Calculations with PET-OMAD-S, run in UPET 0.3.1, provide the elastic constant C33, mean nearest-neighbour distance and formation energy of the 10 crystals that contain nitrogen in the table below.

```json
[
  {"crystal": "Zr2Ti2C3N", "structure": "R-3m", "C33 (GPa)": 425, "mean nearest-neighbour distance (Å)": 2.211, "formation energy (eV/atom)": -1.16},
  {"crystal": "TiTaCN", "structure": "P4/mmm", "C33 (GPa)": 636, "mean nearest-neighbour distance (Å)": 2.158, "formation energy (eV/atom)": -1.28},
  {"crystal": "TiMo3N4", "structure": "P-6m2", "C33 (GPa)": 669, "mean nearest-neighbour distance (Å)": 2.125, "formation energy (eV/atom)": -0.91},
  {"crystal": "Zr3Sn3N8", "structure": "P-6", "C33 (GPa)": 216, "mean nearest-neighbour distance (Å)": 2.040, "formation energy (eV/atom)": -0.63},
  {"crystal": "GaInN2", "structure": "I-42d", "C33 (GPa)": 201, "mean nearest-neighbour distance (Å)": 2.007, "formation energy (eV/atom)": -0.29},
  {"crystal": "InAlN2", "structure": "I-42d", "C33 (GPa)": 213, "mean nearest-neighbour distance (Å)": 1.966, "formation energy (eV/atom)": -0.73},
  {"crystal": "CdGeN2", "structure": "P3m1", "C33 (GPa)": 316, "mean nearest-neighbour distance (Å)": 1.922, "formation energy (eV/atom)": 0.20},
  {"crystal": "Zr3Si3N8", "structure": "P31c", "C33 (GPa)": 273, "mean nearest-neighbour distance (Å)": 1.823, "formation energy (eV/atom)": -1.25},
  {"crystal": "AlB5N6", "structure": "P3m1", "C33 (GPa)": 912, "mean nearest-neighbour distance (Å)": 1.575, "formation energy (eV/atom)": -1.16},
  {"crystal": "TlCN2", "structure": "P6_3/mmc", "C33 (GPa)": 104, "mean nearest-neighbour distance (Å)": 1.574, "formation energy (eV/atom)": 0.36}
]
```

The formation energy and the elastic constant C33 tend to move in opposite directions: a higher formation energy usually comes with a lower elastic constant C33. The tendency does not hold for TiMo3N4 and Zr3Si3N8. Although TiMo3N4 has a higher formation energy (-0.91 eV/atom against -1.25 eV/atom), its elastic constant C33 is higher than that of Zr3Si3N8 (669 GPa against 273 GPa). The lowest elastic constant C33 belongs to TlCN2 (104 GPa), the highest elastic constant C33 to AlB5N6 (912 GPa). On average, the elastic constant C33 is 577 GPa for the 3 crystals that contain titanium and 319 GPa for the rest.